Below are calculated values of the formation energy, volume per atom and density for 15 crystals of space group R-3m that contain oxygen. The method is SevenNet-0, and the program is SevenNet. Unlike the other columns, the mean atomic mass comes from the formula alone. Some of these crystals exist only on paper. Calculations like these do not show whether they can be made.

```
crystal,mean atomic mass (u),formation energy (eV/atom),volume per atom (Å³),density (g/cm³)
Mg4ZnO5,24.26,-2.4524,9.75,4.130
Sc3Zn2AlO8,30.04,-2.8379,11.62,4.294
ZrHfO4,55.62,-3.4100,11.13,8.298
Zr4HfC2O3,61.54,-1.8611,12.66,8.069
LaAuO2,91.97,-2.2335,19.73,7.742
Au2BrO3,86.97,0.0374,16.71,8.645
Mg2Sc3GaO8,27.23,-3.0097,11.91,3.795
Sr2SO,55.82,-2.3468,22.66,4.090
Rb2ZnSeSO6,40.30,-1.4435,15.90,4.209
Sr3As2O8,41.59,-2.3133,14.54,4.751
Cs2Ga2SO3,60.67,-1.5636,22.65,4.448
Mg3ZnSi2O8,23.03,-2.5799,9.78,3.912
Au2ClO3,79.56,0.0172,16.12,8.195
Sn4BiSb3O14,57.87,-1.4355,13.72,7.002
Hf2CO,96.25,-1.7907,12.03,13.290
```

- Most crystals with a higher mean atomic mass also have a higher density. The rule is not strict.
- LaAuO2 does not fit the pattern when set beside ZrHfO4. Its mean atomic mass is higher (91.97 u against 55.62 u). Its density is lower (7.742 g/cm³ against 8.298 g/cm³).
- The atoms of LaAuO2 occupy more space than those of ZrHfO4, at 19.73 Å³ against 11.13 Å³ per atom. This outweighs their greater mass. So LaAuO2 is the less dense crystal.
- Likewise, Sr2SO has a higher mean atomic mass than Sc3Zn2AlO8 (55.82 u and 30.04 u). Its density does not follow. It is lower, with 4.090 g/cm³ for Sr2SO and 4.294 g/cm³ for Sc3Zn2AlO8.
- The lower density of Sr2SO comes from the room its atoms take up. The volume per atom is 22.66 Å³, against 11.62 Å³ for Sc3Zn2AlO8. The heavier atoms of Sr2SO do not offset this.
- The density is highest for Hf2CO, with 13.290 g/cm³. It is lowest for Mg2Sc3GaO8, with 3.795 g/cm³.